## Films with (100) faces that contain oxygen and their calculated electron affinity, minimum direct gap and surface energy

In a series of unnamed-code calculations with r2SCAN+D3(BJ), the electron affinity, minimum direct gap and surface energy were determined for 6 films with (100) faces that contain oxygen, and the table summarizes the outcome.

```
crystal         crystal structure    film  electron affinity (eV)  minimum direct gap (eV)  surface energy (J/m²)
CdSO4(100)                 Pmn2_1   6.5 Å                     4.3                     4.02                    0.6
SrCaO4(100)                  I422  12.1 Å                     1.0                     3.01                    1.3
ZrTiO4(100)                  Pmma   9.7 Å                     4.0                     3.10                    1.1
ThGeO4(100)              I4_1/amd  10.9 Å                     2.9                     4.40                    1.0
ZnO(100)                 P4_2/mnm  11.0 Å                     4.4                     1.41                    0.9
Sr2HfSnO6(100)               I4/m  11.3 Å                     3.0                     3.36                    1.6
```

The surface energy of Sr2HfSnO6(100), 1.6 J/m², is the highest in the set, whereas that of CdSO4(100), 0.6 J/m², is the lowest. As a rule, though not without exceptions, the crystals with a higher surface energy are those with a smaller electron affinity. Not all crystals follow the trend, as ZrTiO4(100) and ThGeO4(100) show. The surface energy is higher for ZrTiO4(100) (1.1 J/m² versus 1.0 J/m²), but the electron affinity of ZrTiO4(100), 4.0 eV, is larger than that of ThGeO4(100), 2.9 eV.